The density and net spin moment per atom given here for 11 crystals of space group P4/mmm that contain titanium were obtained by calculation, with PBEsol as the method and Quantum ESPRESSO as the code.

```
crystal     density (g/cm³)  net moment per atom (μB)
Ca2TiRuO6               4.7                     0.034
Sr2TiVO6                5.4                     0.056
TiTaPb2O6               9.7                     0.062
Ba2TiVO6                6.4                     0.065
Ca2TiCoO6               4.4                     0.152
TiAl4Ag2Mo              6.3                     0.251
Ca2TiFeO6               4.3                     0.267
BaTi2Sb2S               6.0                     0.278
Sr2TiMnO6               5.5                     0.300
MgTi                    3.2                     0.463
TiCrCN                  5.7                     0.529
```

- The values for net spin moment per atom and density appear unrelated in this table.
- The 7 crystals that contain oxygen have a mean net spin moment per atom of 0.134 μB, while the remaining crystals average 0.380 μB.
- The largest net spin moment per atom in this set belongs to TiCrCN (0.529 μB), and the smallest net spin moment per atom belongs to Ca2TiRuO6 (0.034 μB).